**Comparison of films that contain copper by mean nearest-neighbour distance and surface energy**

All values below come from SevenNet-l3i5 calculations in SevenNet and give the mean nearest-neighbour distance and surface energy of 8 films that contain copper.

```
crystal         crystal structure    film  mean nearest-neighbour distance (Å)  surface energy (J/m²)
Ni2Cu3(100)                  C2/m   3.6 Å                                2.384                    1.6
Cu2PdPt(010)                 C2/m   6.8 Å                                2.581                    1.6
Cu5Pt(10-10)                P-3m1   6.8 Å                                2.484                    1.6
NiCu2(001)                 I4/mmm  10.6 Å                                2.495                    1.5
CoNiCu4(11-20)               R-3m   3.8 Å                                2.345                    1.1
Cu2O(111)                   Pn-3m   7.3 Å                                1.844                    0.8
BaSrCuO3(010)                Imm2   8.1 Å                                2.140                    0.7
CuSnO2(100)                P4/nmm   3.8 Å                                2.016                    0.4
```

Crystals with a larger mean nearest-neighbour distance tend to have a higher surface energy as well. Compare NiCu2(001) with Ni2Cu3(100): the mean nearest-neighbour distance of NiCu2(001) is larger at 2.495 Å (against 2.384 Å), but its surface energy of 1.5 J/m² is lower than the 1.6 J/m² of Ni2Cu3(100). Crystals that contain oxygen (3 in the table) average 0.6 J/m² in surface energy, against 1.5 J/m² for the others.